We calculated maximum gap near the Fermi level, change in volume per atom, substitution energy and distance to the site's neighbours for 9 point defects in crystals that contain selenium with PBE, using VASP 6.6.1, and put the results in the table below.

```
crystal   crystal structure                                                            defect  max. gap near the Fermi level (eV)  change in volume (%)  substitution energy (eV)  mean distance to neighbours (Å)
Sn2SeS3                Ima2                                        Al-doped, cell of 24 atoms                                 0.6                −2.746                      −0.5                            2.489
PbSe              rock salt                                        Au-doped, cell of 32 atoms                                 0.3                −2.081                       2.3                            2.933
Cd2SeS                 P3m1                                        Au-doped, cell of 36 atoms                                 0.5                −0.721                       2.3                            2.556
Zn3CdSe4              P-43m                                        Mg-doped, cell of 32 atoms                                 1.0                −0.666                      −1.3                            2.573
ZnSe                  I-4m2  P-doped, −1% biaxial strain in the (001) plane, cell of 32 atoms                                 1.2                −0.661                       1.8                            2.322
Cd3SeS2                P3m1                                        Al-doped, cell of 36 atoms                                 0.9                −0.340                       0.1                            2.443
TlAgSe                 Pnma                                        As-doped, cell of 24 atoms                                 0.4                −0.301                       1.3                            2.635
MgHgSe2               P-4m2                                        Sb-doped, cell of 32 atoms                                 0.3                 1.430                       2.2                            2.770
Zn2SeS                P-4m2                                        Al-doped, cell of 32 atoms                                 1.4                 1.583                       0.8                            2.319
```

The 3 crystals that contain zinc have a mean maximum gap near the Fermi level of 1.2 eV, the rest 0.5 eV. Maximum gap near the Fermi level and distance to the site's neighbours mostly pull in opposite directions in this table. Mg-doped Zn3CdSe4 and Al-doped Sn2SeS3 don't follow the trend. The maximum gap near the Fermi level of Mg-doped Zn3CdSe4 is 1.0 eV, that of Al-doped Sn2SeS3 0.6 eV, yet Mg-doped Zn3CdSe4 has the larger distance to the site's neighbours: 2.573 Å against 2.489 Å. The defect energies are for neutral defects, with atoms exchanged with the pure elements.